The table below lists the density of states near the Fermi level and distance to the site's neighbours of 14 point defects in crystals that contain zirconium, calculated with PBEsol in VASP.

\begin{tabular}{lrrrr}
\hline
crystal & crystal structure & defect & DOS within 0.4 eV of the Fermi level (states/eV per atom) & mean distance to neighbours (Å) \\
\hline
ZrHfAl4C5 & R3m & B-doped, cell of 33 atoms & 0.213 & 2.079 \\
ZrWN2 & P-6m2 & C-doped, cell of 32 atoms & 0.365 & 2.124 \\
Zr2TiN3 & P-3m1 & Nb-doped, cell of 24 atoms & 0.340 & 2.204 \\
ZrTaN2 & P-6m2 & V-doped, cell of 36 atoms & 0.349 & 2.204 \\
Zr3HfN4 & P-3m1 & 5.56\% Ti & 0.270 & 2.223 \\
ZrN & Immm & 25\% Hf, +3\% biaxial strain in the (110) plane & 0.320 & 2.289 \\
ZrHfN2 & P4/nmm & 12.5\% Sn & 0.303 & 2.289 \\
ZrHf3C3N & R3m & P-doped, cell of 32 atoms & 0.195 & 2.434 \\
ZrHfTiN3 & Imm2 & S-doped, cell of 30 atoms & 0.394 & 2.435 \\
ZrSi & Pnma & 25\% W & 0.510 & 2.660 \\
Zr2TiPdSi4 & Pm & 12.5\% Ge & 0.437 & 2.819 \\
ZrCo2Si2 & I4/mmm & Nb-doped, cell of 25 atoms & 0.571 & 2.931 \\
ZrAlCu & Imma & 12.5\% Hf & 0.940 & 3.031 \\
Zr2Ir & I4/mcm & Hf-doped, cell of 24 atoms & 1.115 & 3.228 \\
\hline
\end{tabular}

- Among these crystals, Hf-doped Zr2Ir has the largest distance to the site's neighbours, at 3.228 Å, and B-doped ZrHfAl4C5 the smallest, at 2.079 Å.
- Crystals with a higher density of states near the Fermi level tend to have a larger distance to the site's neighbours as well.
- The trend does not hold for C-doped ZrWN2 and P-doped ZrHf3C3N. Although the density of states near the Fermi level of C-doped ZrWN2 is higher, at 0.365 states/eV per atom compared with 0.195 states/eV per atom, its distance to the site's neighbours is smaller: 2.124 Å against 2.434 Å.
- Averaged over the 8 crystals that contain nitrogen, the distance to the site's neighbours is 2.275 Å. For the remaining crystals the mean is 2.791 Å.